Below you will find 14 crystals of three elements. Their density of states near the Fermi level and Fermi velocity were calculated with SCAN, and VASP 6.6.1 was the program used. Before these calculations, the crystal structures had been relaxed with PBE. Unlike the other columns, the mean atomic mass comes from the formula alone, not from the calculations.

```
crystal	structure	DOS within 0.2 eV of the Fermi level (states/eV per atom)	mean Fermi velocity (×10⁵ m/s)	mean atomic mass (u)
GeSn2C	P-4m2	0.153	4.07	81
SrPbP	P-6m2	0.276	7.45	109
Ti2CN	R-3m	0.319	6.19	30
Al2SbAs	P-4m2	0.360	9.72	63
Hg2BiBr	P3m1	0.392	6.17	173
TaWN2	P-6m2	0.409	5.51	98
AlCu2Ir	P4/mmm	0.504	4.54	87
YbScSi2	Amm2	0.540	3.64	69
TiNbSi2	Pmmm	0.541	4.96	49
AlWMo	Imm2	0.591	5.20	102
TaCrCo	P3m1	0.771	2.65	97
NbVW2	P2/m	0.777	4.96	128
Fe2PtRu	P4/mmm	0.973	2.60	102
Mn2CoNi	Pmm2	1.092	2.06	57
```

Next, compare Fermi velocity and density of states near the Fermi level. In this table, a higher Fermi velocity usually goes along with a lower density of states near the Fermi level. Looking closely, TaWN2 and GeSn2C do not fit the pattern. The Fermi velocity is 5.51 ×10⁵ m/s for TaWN2 and 4.07 ×10⁵ m/s for GeSn2C, while the density of states near the Fermi level is 0.409 states/eV per atom for TaWN2 and 0.153 states/eV per atom for GeSn2C, so the density of states near the Fermi level of TaWN2 is higher. The highest density of states near the Fermi level belongs to Mn2CoNi, at 1.092 states/eV per atom. At the other end sits GeSn2C, whose density of states near the Fermi level of 0.153 states/eV per atom is the lowest in the table.